The table below collects the density and volume per atom for 11 crystals of two elements, computed with optB88-vdW in SIESTA. As for the mean atomic mass, that's read straight off the formula rather than computed.

| crystal | structure | density (g/cm³) | mean atomic mass (u) | volume per atom (Å³) |
|---|---|---|---|---|
| RbNa | CsCl type | 1.622 | 54.23 | 55.525 |
| CuCl2 | R-3m | 3.709 | 44.82 | 20.066 |
| Si3Pb | Fmm2 | 4.472 | 72.86 | 27.054 |
| TiSe2 | R-3m | 4.809 | 68.60 | 23.690 |
| ScSe | NiAs type | 4.904 | 61.96 | 20.982 |
| Sb2O3 | Pmmn | 5.782 | 58.30 | 16.744 |
| TaS2 | R-3m | 6.793 | 81.69 | 19.970 |
| NbGa3 | I4/mmm | 7.658 | 75.52 | 16.375 |
| YCu5 | P6/mmm | 7.691 | 67.77 | 14.632 |
| Ti2Mo3 | R-3m | 8.011 | 76.72 | 15.901 |
| TaMo | CsCl type | 13.651 | 138.45 | 16.841 |

Most of the time, the crystal with the higher density is the one with the smaller volume per atom. One exception is TiSe2 against CuCl2: TiSe2 has the higher density (4.809 g/cm³ against 3.709 g/cm³), yet its volume per atom is larger, 23.690 Å³ against 20.066 Å³. Because density is mean atomic mass over volume per atom, a larger volume can be beaten by heavier atoms. That is what happens for TiSe2: its mean atomic mass is 68.60 u, against 44.82 u for CuCl2, so it is the denser of the two. If we look down the density column, TaMo has the highest density, 13.651 g/cm³, while RbNa has the lowest density, 1.622 g/cm³.